Covered here: 16 crystals that contain cadmium, each with its mean nearest-neighbour distance and formation energy as calculated by LDA in ABINIT.

```
crystal	mean nearest-neighbour distance (Å)	formation energy (eV/atom)
MgCdGe2O6 (R3)	1.9109	-2.124
CdGeO3 (R-3)	1.9336	-1.766
ZrTiCd2S2O4 (I4mm)	2.1074	-2.105
Al2CdS4 (I-4)	2.2803	-1.074
AlGaCdS4 (I-4)	2.2845	-0.927
Ga2CdS4 (I-4)	2.2985	-0.781
Cd2HgS3 (P3m1)	2.4975	-0.548
VCdFe2 (Heusler)	2.5201	0.232
MgCd2TeS2 (P3m1)	2.5294	-0.778
Cd2HgTeS2 (P3m1)	2.5375	-0.417
MgCdSe2 (P3m1)	2.5626	-0.892
LiCdP (half-Heusler)	2.5823	-0.502
LiCdAs (half-Heusler)	2.6635	-0.493
CdAgSb (half-Heusler)	2.8060	0.008
CdPb2SeS2 (P-3m1)	2.8329	-0.564
LiCdBi (half-Heusler)	2.9045	-0.282
```

- At 0.232 eV/atom, the formation energy of VCdFe2 is the highest listed. MgCdGe2O6 sits at the other end with -2.124 eV/atom.
- Across the table, formation energy mostly increases along with mean nearest-neighbour distance, so a larger mean nearest-neighbour distance tends to mean a higher formation energy.
- CdPb2SeS2 and VCdFe2 run against this tendency: CdPb2SeS2 has the larger mean nearest-neighbour distance of the two (2.8329 Å against 2.5201 Å), yet its formation energy is lower (-0.564 eV/atom against 0.232 eV/atom).
- The 3 crystals that contain oxygen have a mean formation energy of -1.998 eV/atom, the others one of -0.540 eV/atom.
- For VCdFe2 and MgCd2TeS2, the mean nearest-neighbour distance hardly differs (2.5201 Å against 2.5294 Å), while the formation energy does (0.232 eV/atom against -0.778 eV/atom).